The table lists the volume per atom and density of 7 crystals that contain gallium, calculated with rev-vdW-DF2 in VASP. The mean atomic mass is not a calculated result. It follows from the formula.

\begin{tabular}{lrrr}
\hline
crystal & volume per atom (Å³) & mean atomic mass (u) & density (g/cm³) \\
\hline
GaB3N4 (C2/m) & 10.04 & 19.77 & 3.270 \\
GaN (zinc blende) & 11.58 & 41.87 & 6.002 \\
ScGa2BN4 (P-6m2) & 15.11 & 31.41 & 3.452 \\
GaBP2 (Aem2) & 19.50 & 35.62 & 3.033 \\
Ga2GeSb2Te7 (P3m1) & 29.31 & 112.40 & 6.369 \\
Ga2Pb2Te5 (P-3m1) & 29.95 & 132.43 & 7.343 \\
GaTe (zinc blende) & 35.54 & 98.66 & 4.610 \\
\hline
\end{tabular}

Range of the density: from 3.033 g/cm³ for GaBP2 to 7.343 g/cm³ for Ga2Pb2Te5. A higher mean atomic mass mostly goes with a higher density in this table.

Compare GaBP2 and GaB3N4: mean atomic mass 35.62 u against 19.77 u, density 3.033 g/cm³ against 3.270 g/cm³. Despite the higher mean atomic mass, GaBP2 has the lower density. Why GaBP2 is less dense than GaB3N4 despite heavier atoms: they take up more room (19.50 Å³ per atom against 10.04 Å³).